This table covers 12 films with (110) faces. For each crystal it gives the mean nearest-neighbour distance, work function and surface energy. The values come from calculations with PBE, run in GPAW 26.7.0.

| crystal | crystal structure | film | mean nearest-neighbour distance (Å) | work function (eV) | surface energy (J/m²) |
|---|---|---|---|---|---|
| K(110) | bcc | 18.7 Å | 4.5392 | 2.4 | 0.103 |
| Sn(110) | I4_1/amd | 8.4 Å | 3.0080 | 4.3 | 0.513 |
| Ta(110) | bcc | 14.1 Å | 2.8201 | 4.7 | 2.367 |
| ZnO(110) | rock salt | 7.7 Å | 2.0818 | 5.0 | 1.433 |
| WMo3(110) | Cmme | 6.5 Å | 2.6096 | 4.2 | 3.192 |
| Fe(110) | bcc | 16.0 Å | 2.4556 | 4.8 | 2.483 |
| Si(110) | I4_1/amd | 6.8 Å | 2.4432 | 4.9 | 1.116 |
| AlFe(110) | CsCl type | 10.2 Å | 2.4811 | 4.6 | 1.885 |
| LiPb(110) | CsCl type | 12.6 Å | 3.0557 | 3.8 | 0.443 |
| WMoSi2Ge2(110) | C2/m | 9.1 Å | 2.5926 | 4.9 | 1.768 |
| NbMo(110) | CsCl type | 6.8 Å | 2.7480 | 4.5 | 2.679 |
| Nb(110) | bcc | 14.0 Å | 2.7992 | 4.5 | 2.110 |

ZnO(110) has the largest work function in the table, at 5.0 eV. K(110) has the smallest, at 2.4 eV. As a rule, a larger mean nearest-neighbour distance goes with a smaller work function in this table. Compare Ta(110) with WMo3(110). The mean nearest-neighbour distance is larger for Ta(110) (2.8201 Å against 2.6096 Å). The work function is larger for Ta(110) (4.7 eV against 4.2 eV). This runs against the tendency.